**Calculated lattice parameter a and band gap of crystals with the rock-salt structure that contain fluorine**

The table lists the lattice parameter a and band gap of 6 crystals with the rock-salt structure that contain fluorine, calculated with SCAN in VASP. The mean atomic mass column followed directly from each formula and was not calculated.

| crystal | mean atomic mass (u) | a (Å) | band gap (eV) |
|---|---|---|---|
| LiF | 12.97 | 3.97 | 10.369 |
| NaF | 20.99 | 4.55 | 7.372 |
| AgF | 63.43 | 4.90 | 0.000 |
| KF | 29.05 | 5.30 | 6.889 |
| RbF | 52.23 | 5.61 | 6.342 |
| CsF | 75.95 | 5.99 | 6.081 |

The mean atomic mass mostly fell as the band gap rose across the table. CsF and AgF went against this tendency. CsF had the larger band gap (6.081 eV against 0.000 eV), yet its mean atomic mass (75.95 u) was higher than that of AgF (63.43 u). LiF had the largest band gap, at 10.369 eV, and AgF the smallest, at 0.000 eV.